We calculated the band gap and ionisation energy for 17 films that contain aluminium and collected the results in the table below. The method was HSE06, and the program was VASP. We did not relax the structures in this step. They had already been relaxed with PBEsol.

```
crystal,crystal structure,film,band gap (eV),ionisation energy (eV)
LiAlH4(110),P-43m,14.2 Å,4.644,7.634
ScAl2InO6(010),P2_1/c,7.7 Å,4.010,7.410
AlInSi2O7(001),–,"9 Å, In at the surface",3.532,5.982
Al2GaAs3(100),Imm2,4.0 Å,2.570,5.966
Zn7Al7Sb2P5S7(11-20),–,"13 Å, Sb at the surface",2.253,5.994
Al3Sb2As(11-20),P3m1,4.2 Å,2.231,5.738
AlIn2SbAs2(11-20),P3m1,4.3 Å,2.184,5.579
Al3As2P(100),I-4m2,7.9 Å,1.858,5.941
AlGa2Sb3(100),Imm2,4.3 Å,1.840,5.346
Al5As4P(100),I-4m2,8.0 Å,1.834,5.904
Al2AsP(11-20),R3m,11.8 Å,1.750,5.970
Al4As3N(10-10),–,"14 Å, N at the surface",1.646,5.222
Al4AsP3(11-20),R3m,9.8 Å,1.557,6.052
Al4GaSb2P3(11-20),R3m,8.1 Å,1.464,5.501
InAlSb2(11-20),R3m,9.0 Å,1.339,5.116
AlSb(110),zinc blende,15.2 Å,1.138,5.263
Al4GaAs5(100),I-4,13.5 Å,1.093,5.296
```

Next we compared the band gap with the ionisation energy. Crystals with a larger band gap mostly had a higher ionisation energy as well, though not in every case. The trend breaks for Al3Sb2As(11-20) and Al4AsP3(11-20). Although the band gap of Al3Sb2As(11-20) is larger (2.231 eV, compared with 1.557 eV for Al4AsP3(11-20)), the ionisation energy of Al3Sb2As(11-20) is lower (5.738 eV, compared with 6.052 eV). A second case that broke the pattern involved AlIn2SbAs2(11-20) and Al2AsP(11-20). For AlIn2SbAs2(11-20) we obtained a band gap of 2.184 eV and an ionisation energy of 5.579 eV, and for Al2AsP(11-20) a band gap of 1.750 eV and an ionisation energy of 5.970 eV. So AlIn2SbAs2(11-20) had the larger band gap, but its ionisation energy was lower. Looking down the ionisation energy column, we found the largest value for LiAlH4(110) (7.634 eV) and the smallest for InAlSb2(11-20) (5.116 eV).